Here are 10 crystals of space group Pm-3m. For each one the table gives the density, transverse speed of sound and longitudinal speed of sound. These are calculated values, from PBE runs in CP2K.

```
crystal  density (g/cm³)  transverse speed of sound (km/s)  longitudinal speed of sound (km/s)
Ti4C3N             4.999                             6.236                               10.20
Ca3PN              2.603                             4.545                                7.19
Sc3AlSi            2.564                             3.952                                6.69
Sc3PbC             6.169                             3.532                                5.69
Ca3BiN             4.780                             3.135                                4.95
Ge4Te3S            5.663                             2.724                                4.35
Ca3GeAs            2.632                             2.692                                4.66
As                 6.121                             2.580                                4.68
Li3AuO             6.223                             2.300                                3.92
Sb                 6.614                             1.973                                3.66
```

The density ranges from 2.564 g/cm³ for Sc3AlSi to 6.614 g/cm³ for Sb. Here density and transverse speed of sound mostly move in opposite directions. A higher density usually comes with a lower transverse speed of sound. Compare Sc3PbC and Ca3GeAs. Sc3PbC has the higher density, 6.169 g/cm³ against 2.632 g/cm³. But its transverse speed of sound, 3.532 km/s, is higher than the 2.692 km/s of Ca3GeAs. Take the averages. The 3 crystals that contain calcium come to 3.338 g/cm³ in density, and the rest to 5.479 g/cm³. Compare Ca3PN and Ca3GeAs. The density is nearly equal, 2.603 g/cm³ against 2.632 g/cm³, but the transverse speed of sound is not: 4.545 km/s for Ca3PN, 2.692 km/s for Ca3GeAs.

Volumes from PBE tend to be a little too large. So the densities are a little too low.